### Table of band gap, lattice parameter a and density for crystals of space group P4mm that contain sulfur

For 7 crystals of space group P4mm that contain sulfur I ran r2SCAN+rVV10 calculations in VASP 6.6.1 to get the band gap, lattice parameter a and density. The values are in the table. The mean atomic mass is fixed by the formula, so it is not part of the calculated results.

| crystal | mean atomic mass (u) | band gap (eV) | a (Å) | density (g/cm³) |
|---|---|---|---|---|
| Pb2SeS | 131.36 | 0.478 | 4.27 | 7.859 |
| Cd4TeSeS2 | 90.04 | 0.000 | 3.95 | 6.416 |
| CdSnS2 | 73.81 | 0.000 | 5.01 | 5.011 |
| GeSnS2 | 63.86 | 0.333 | 4.70 | 4.551 |
| MgSn5S6 | 67.52 | 0.360 | 4.86 | 4.488 |
| MgSnS2 | 51.78 | 0.918 | 4.88 | 3.495 |
| LiNbS3 | 39.21 | 0.000 | 4.70 | 2.581 |

The lattice parameter a does not follow the band gap in any obvious way here.